## Computed mean nearest-neighbour distance, density and band gap for crystals that contain selenium

Using SIESTA, I obtained the mean nearest-neighbour distance, density and band gap of 10 crystals that contain selenium at the vdW-DF level. These calculated values are listed in the table.

```
crystal     structure  mean nearest-neighbour distance (Å)  density (g/cm³)  band gap (eV)
ZnCdSeS          P3m1                                 2.50              4.6            0.8
Ta2Se5           Cmmm                                 2.55              5.9            0.0
MgCdSeS          P3m1                                 2.57              3.7            1.2
Zr2HfTiSe8       Amm2                                 2.61              5.0            0.4
CdHgSeS          P3m1                                 2.65              6.1            0.0
MgCdSe2          P3m1                                 2.65              4.2            1.4
Cd5TeSeS3        Imm2                                 2.65              4.8            0.4
Nb3Se4         P6_3/m                                 2.66              6.0            0.0
FeSe        rock salt                                 2.67              5.9            0.0
MgSe        rock salt                                 2.81              3.9            1.9
```

Of the crystals in the table, CdHgSeS has the highest density, 6.1 g/cm³, and MgCdSeS has the lowest, 3.7 g/cm³. I observe a general tendency for the band gap to be smaller in crystals whose density is higher, with some exceptions. This does not hold for MgCdSe2 and MgCdSeS. Although MgCdSe2 has the higher density (4.2 g/cm³ against 3.7 g/cm³), its band gap (1.4 eV) is larger than that of MgCdSeS (1.2 eV). The 3 crystals that contain magnesium have a mean density of 3.9 g/cm³, compared with 5.5 g/cm³ for the remaining ones.